## Minimum direct gap, Poisson's ratio and elastic constant C13 of crystals that contain sulfur from calculation

Using CP2K 2026.2 with LDA, we calculated the minimum direct gap, Poisson's ratio and elastic constant C13 of 10 crystals that contain sulfur, and the results are collected in the table. Calculations of this kind do not show whether all of these crystals can be made. Some exist only on paper.

```json
[
  {"crystal": "ZrS2", "structure": "CdI2 type", "minimum direct gap (eV)": 1.3, "Poisson's ratio": 0.2169, "C13 (GPa)": 11},
  {"crystal": "MoS2", "structure": "P6_3/mmc", "minimum direct gap (eV)": 1.8, "Poisson's ratio": 0.2171, "C13 (GPa)": 15},
  {"crystal": "In4TeSe2S", "structure": "P3m1", "minimum direct gap (eV)": 0.2, "Poisson's ratio": 0.2842, "C13 (GPa)": 15},
  {"crystal": "Sn4Se3S5", "structure": "P3m1", "minimum direct gap (eV)": 0.6, "Poisson's ratio": 0.2469, "C13 (GPa)": 17},
  {"crystal": "SnS2", "structure": "P6_3mc", "minimum direct gap (eV)": 1.3, "Poisson's ratio": 0.2357, "C13 (GPa)": 18},
  {"crystal": "Pb2TeS", "structure": "R-3m", "minimum direct gap (eV)": 0.3, "Poisson's ratio": 0.2538, "C13 (GPa)": 43},
  {"crystal": "Cd5Se2S3", "structure": "I-4m2", "minimum direct gap (eV)": 0.6, "Poisson's ratio": 0.3691, "C13 (GPa)": 54},
  {"crystal": "CaHgSO", "structure": "P6_3mc", "minimum direct gap (eV)": 0.7, "Poisson's ratio": 0.3822, "C13 (GPa)": 56},
  {"crystal": "AlInS3", "structure": "R32", "minimum direct gap (eV)": 1.7, "Poisson's ratio": 0.3227, "C13 (GPa)": 59},
  {"crystal": "ZnCuAgGeS4", "structure": "I-4", "minimum direct gap (eV)": 0.4, "Poisson's ratio": 0.3427, "C13 (GPa)": 73}
]
```

ZnCuAgGeS4 has the highest elastic constant C13 in the table, at 73 GPa, and ZrS2 the lowest, at 11 GPa. Sorting by Poisson's ratio shows a tendency: the higher the Poisson's ratio, the higher the elastic constant C13, with some departures. For In4TeSe2S (Poisson's ratio 0.2842, elastic constant C13 15 GPa) and SnS2 (Poisson's ratio 0.2357, elastic constant C13 18 GPa), the tendency fails: the higher Poisson's ratio belongs to In4TeSe2S, yet its elastic constant C13 is lower.